**Crystals of three elements: mean nearest-neighbour distance, formation energy and density**

This section collects mean nearest-neighbour distance, formation energy and density for 11 crystals of three elements. All values are my own PBE+D3(BJ) results from CP2K.

| crystal | structure | mean nearest-neighbour distance (Å) | formation energy (eV/atom) | density (g/cm³) |
|---|---|---|---|---|
| CsMgCl3 | P6_3/mmc | 2.749 | -2.111 | 3.05 |
| K3LiI4 | Pm-3m | 3.408 | -1.667 | 3.31 |
| SiGe4Sn3 | P3m1 | 2.549 | 0.092 | 5.14 |
| Hg2PI | P3m1 | 2.627 | -0.121 | 7.20 |
| AgAu2Ge | P-6m2 | 2.699 | 0.155 | 12.12 |
| ZnHgS2 | P6_3mc | 2.392 | -0.531 | 6.05 |
| Li3PS4 | I-42m | 2.183 | -1.050 | 2.01 |
| AlGa2N3 | P6_3mc | 1.925 | -0.901 | 5.13 |
| MgZn2O3 | P6_3mc | 1.990 | -1.834 | 4.62 |
| NaAgCl2 | R-3m | 2.778 | -1.243 | 3.89 |
| BaSrO20 | P422 | 1.408 | -0.414 | 2.99 |

For these crystals, mean nearest-neighbour distance and formation energy appear unrelated. At the top end of mean nearest-neighbour distance is K3LiI4 with 3.408 Å. At the bottom end is BaSrO20 with 1.408 Å.